## Table of mean nearest-neighbour distance and density of states near the Fermi level for single layers that contain oxygen

For 7 single layers that contain oxygen, I calculated the mean nearest-neighbour distance and density of states near the Fermi level with r2SCAN in GPAW 26.7.0, and the results are in the table below.

| crystal | mean nearest-neighbour distance (Å) | DOS within 0.2 eV of the Fermi level (states/eV per atom) |
|---|---|---|
| Nb2CO2 | 2.11 | 0.19 |
| Sc4SiCl4O | 2.50 | 0.30 |
| Sc4CCl4O | 2.39 | 0.31 |
| NbO2 | 2.07 | 0.71 |
| TaO2 | 2.07 | 0.85 |
| NbTeO | 2.34 | 1.02 |
| NbSeO | 2.26 | 1.18 |

As far as this table goes, knowing the density of states near the Fermi level tells you little about the mean nearest-neighbour distance. In terms of density of states near the Fermi level, the range runs from 0.19 states/eV per atom for Nb2CO2 up to 1.18 states/eV per atom for NbSeO.